# Lattice parameter b, lattice parameter a and formation energy, calculated for crystals of space group F222 that contain silicon

This brief covers 12 crystals of space group F222 that contain silicon. Their lattice parameter b, lattice parameter a and formation energy were calculated with PBEsol, run in the unnamed plane-wave code. The mean atomic mass is not a calculated result but follows from the formula.

```
crystal     b (Å)  mean atomic mass (u)   a (Å)  formation energy (eV/atom)
WSiGe       8.073                    95  4.6615                       -0.08
MoSiGe      8.177                    66  4.6733                       -0.31
TaSiGe      8.580                    94  4.8570                       -0.39
TiMoSi2Ge2  8.397                    58  4.7756                       -0.46
HfWSi4      8.420                    79  4.7774                       -0.46
NbWSi4      8.292                    65  4.6650                       -0.47
ScVSi4      8.231                    35  4.7951                       -0.47
ZrWSi4      8.460                    65  4.8081                       -0.48
TiWSi4      8.194                    57  4.6477                       -0.54
HfTiSi2Ge2  8.513                    71  4.9814                       -0.55
TiSiGe      8.361                    50  4.8764                       -0.58
ZrTiSi4     8.420                    42  4.9233                       -0.63
```

- As a tendency, a larger lattice parameter a goes with a larger lattice parameter b.
- TiSiGe and HfWSi4 run against this: TiSiGe has the larger lattice parameter a (4.8764 Å against 4.7774 Å), yet its lattice parameter b is smaller, 8.361 Å against 8.420 Å.
- The lattice parameter a shows no steady trend down the group: TiWSi4 4.6477 Å, ZrWSi4 4.8081 Å, HfWSi4 4.7774 Å.
- The largest lattice parameter a belongs to HfTiSi2Ge2 and the smallest lattice parameter a to TiWSi4.